We look at 12 crystals of space group Pm in this table. The columns hold the formation energy and volume per atom. Every value was calculated with MACE using MACE-MPA-0+D3(BJ).

| crystal | formation energy (eV/atom) | volume per atom (Å³) |
|---|---|---|
| MgZn3O4 | -1.89 | 12.081 |
| Zr3HfO8 | -3.62 | 12.090 |
| Zn5Cd3O8 | -1.40 | 13.625 |
| Si2GeSn3N8 | -0.34 | 13.657 |
| Al2Ga6P7N | -0.42 | 18.948 |
| W3MoTe2Se2S4 | -0.64 | 20.037 |
| CsRb3As4O8 | -1.69 | 20.385 |
| Al2Ga5InSb2P6 | -0.28 | 22.607 |
| Bi4Sb4TeSe5S6 | -0.38 | 26.505 |
| Bi2Sb2Te3Se3 | -0.28 | 30.057 |
| In8Te2Se5S | -0.45 | 31.226 |
| BiSb3Te6 | -0.17 | 32.180 |

- Start with the extremes. BiSb3Te6 has the largest volume per atom in the table, at 32.180 Å³. MgZn3O4 has the smallest, at 12.081 Å³.
- There is a trend here. As the volume per atom goes up, the formation energy tends to go up too. Expect some exceptions.
- The trend does not hold for every pair. Compare CsRb3As4O8 with Si2GeSn3N8. The volume per atom of CsRb3As4O8 is 20.385 Å³, that of Si2GeSn3N8 is 13.657 Å³. But the formation energy of CsRb3As4O8 is lower, at -1.69 eV/atom against -0.34 eV/atom.